The following table contains the calculated bulk modulus and estimated Vickers hardness for 7 crystals that contain arsenic. All values were obtained with r2SCAN in the unnamed code. Not all of the crystals considered here are known to be accessible in practice, since some exist only on paper, and calculations of this kind do not settle the question.

```
crystal            bulk modulus (GPa)  estimated Vickers hardness (GPa)
In6Sb3As2P (P3m1)                50.4                               3.7
GaIn5SbAs5 (P3m1)                55.2                               4.1
In6SbAs4P (Cm)                   56.2                               4.2
Ga6Sb3As2P (P3m1)                61.2                               5.9
Ga2SbAs (P-4m2)                  61.4                               6.0
Al6Sb3As2P (P3m1)                65.3                               5.7
GaAs (wurtzite)                  72.2                               7.1
```

The estimated Vickers hardness was highest for GaAs (7.1 GPa) and lowest for In6Sb3As2P (3.7 GPa). The bulk modulus tended to be higher where the estimated Vickers hardness was higher, with some exceptions.

For Ga6Sb3As2P and Al6Sb3As2P, the relation was reversed: Ga6Sb3As2P had the higher estimated Vickers hardness (5.9 GPa, compared with 5.7 GPa), yet its bulk modulus (61.2 GPa) was lower than that of Al6Sb3As2P (65.3 GPa). Averaged over the 3 crystals that contain indium, the estimated Vickers hardness was 4.0 GPa, whereas the average over the rest was 6.2 GPa. The estimated Vickers hardness showed no steady trend down the group, as the series Al6Sb3As2P 5.7 GPa, Ga6Sb3As2P 5.9 GPa, In6Sb3As2P 3.7 GPa illustrates.